Computed minimum direct gap and ionisation energy for films that contain zinc

Listed below are the minimum direct gap and ionisation energy of 6 films that contain zinc, as calculated with sX-LDA in VASP. The calculations were carried out on structures that had already been relaxed with PBEsol.

| crystal | crystal structure | film | minimum direct gap (eV) | ionisation energy (eV) |
|---|---|---|---|---|
| Zn7Al7Sb2P5S7(11-20) | – | 13 Å, Sb at the surface | 2.008 | 6.011 |
| Zn7Al7P5S7N2(11-20) | – | 13 Å, N at the surface | 2.332 | 5.907 |
| Zn7Al7As2P5S7(11-20) | – | 13 Å, As at the surface | 2.365 | 6.329 |
| ZnAlPS(11-20) | – | 13 Å, P at the surface | 2.380 | 6.344 |
| ZnBe3Cd2Te3Se3(10-10) | P31m | 12.2 Å | 2.391 | 6.048 |
| ZnSnF6(10-10) | R-3 | 7.6 Å | 4.331 | 10.762 |

Values of the minimum direct gap range from 2.008 eV for Zn7Al7Sb2P5S7(11-20) to 4.331 eV for ZnSnF6(10-10). Crystals with a larger minimum direct gap tend to have a higher ionisation energy as well. Counter to the trend, Zn7Al7P5S7N2(11-20) shows an ionisation energy of 5.907 eV, which is lower than the 6.011 eV found for Zn7Al7Sb2P5S7(11-20), even though Zn7Al7P5S7N2(11-20) has the larger minimum direct gap (2.332 eV against 2.008 eV).